### A survey of band gap and effective electron mass in crystals that contain barium

What follows is a table of 11 crystals that contain barium, each given with its band gap and effective electron mass. None of these figures was measured: they come from calculations with r2SCAN, carried out in the unnamed code.

```
crystal         structure  band gap (eV)  electron mass (mₑ)
BaHfAl2O6          P4/mmm            2.5                0.58
BaSrZr2O6            Imm2            4.0                0.67
Ba5Ta2Nb2O15        P-3m1            3.7                0.90
BaSr3Zr2Sn2O12       I4mm            3.3                0.33
Ba3ZrSn2O9         P4/mmm            2.3                0.28
BaPdS3           P6_3/mmc            0.3                0.45
Ba2LaSbO6            C2/m            4.8                0.62
Ba2CaSn3O9          P-3m1            1.9                0.21
BaSrTiPbO6           Pmm2            1.7                0.51
Ba2ZrHfO6          P4/mmm            3.9                0.53
BaBiAsO6             P312            2.2                0.50
```

Read row by row, the table suggests that the band gap mostly follows the effective electron mass upward. One departure from the rule concerns BaSrTiPbO6 and BaSr3Zr2Sn2O12. Although BaSrTiPbO6 has the larger effective electron mass (0.51 mₑ, compared with 0.33 mₑ), its band gap of 1.7 eV is smaller than the 3.3 eV of BaSr3Zr2Sn2O12.